Computed transverse speed of sound and density for crystals of space group Pm-3m

Listed below are the transverse speed of sound and density of 15 crystals of space group Pm-3m. All values are calculated, with SevenNet-0 as the method and SevenNet 0.13.0 as the program.

| crystal | transverse speed of sound (km/s) | density (g/cm³) |
|---|---|---|
| Gd3ZnC | 2.112 | 7.600 |
| ScGa3N4 | 4.431 | 6.242 |
| Ga3AlN4 | 4.071 | 6.461 |
| Ca3GeAs | 2.400 | 2.645 |
| Mg3ZnSe4 | 2.675 | 4.561 |
| Al4AsP3 | 4.138 | 3.383 |
| Ga3InN4 | 3.958 | 7.233 |
| Ca4Te3Se | 2.308 | 4.111 |
| MnSn3Te4 | 1.551 | 6.144 |
| SrSn3Te4 | 1.831 | 5.618 |
| Ba3GeO | 1.797 | 5.071 |
| CoPd3Si8 | 1.907 | 5.365 |
| GaIn3Sb4 | 1.631 | 6.694 |
| Sb | 1.882 | 6.743 |
| Na3AuO | 2.055 | 4.688 |

No clear relation between density and transverse speed of sound is apparent in this table. ScGa3N4 and MnSn3Te4 have nearly the same density (6.242 g/cm³ and 6.144 g/cm³) but clearly different values of transverse speed of sound (4.431 km/s and 1.551 km/s).